Crystals that contain cadmium: maximum zone-centre phonon frequency without LO shift, mean nearest-neighbour distance and minimum optical phonon frequency

The table gives maximum zone-centre phonon frequency without LO shift, mean nearest-neighbour distance and minimum optical phonon frequency for 13 crystals that contain cadmium, calculated with SevenNet-l3i5 in SevenNet 0.13.0. Unlike the other columns, mean atomic mass is taken from the formula, not calculated.

```
crystal      structure  mean atomic mass (u)  max. phonon at Γ, no LO shift (cm⁻¹)  mean nearest-neighbour distance (Å)  min. optical phonon at Γ (cm⁻¹)
LaCdCuAu         F-43m                 128.0                                   114                                 3.07                            35.93
ZnCdTe2           P3m1                 108.2                                   158                                 2.74                            32.65
Cd3HgPd3Sn          Pm                 122.0                                   162                                 2.81                            39.04
Cd3Te2Se        P6_3mc                 111.9                                   168                                 2.78                            17.97
CdFeIrPb          P4mm                 141.9                                   176                                 2.79                            74.55
ZnCdSe2            R3m                  83.9                                   194                                 2.54                            41.25
Cd2FeAgTe4          Cm                 112.4                                   210                                 2.74                            17.91
Mg3CdCu2Te6         Pm                  89.8                                   246                                 2.73                            24.71
Cd5SeS4           C2/m                  76.9                                   249                                 2.71                            48.37
MgCdF4            Cmmm                  35.5                                   472                                 2.06                            58.53
AlCdAuO4           R3m                  57.2                                   635                                 2.03                          -190.32
Al4CdSnO8        F-43m                  33.4                                   714                                 2.01                           130.43
Cd4SiSnO8        F-43m                  51.7                                   733                                 1.96                            50.23
```

Broadly, mean atomic mass rises with mean nearest-neighbour distance. An exception is LaCdCuAu. Its mean nearest-neighbour distance, 3.07 Å, is larger than that of CdFeIrPb, 2.79 Å, but its mean atomic mass, 128.0 u, is lower than the 141.9 u of CdFeIrPb. The mean nearest-neighbour distance is largest for LaCdCuAu and smallest for Cd4SiSnO8. As usual, negative values in the phonon table mark imaginary frequencies, so the structure is not stable in its present form.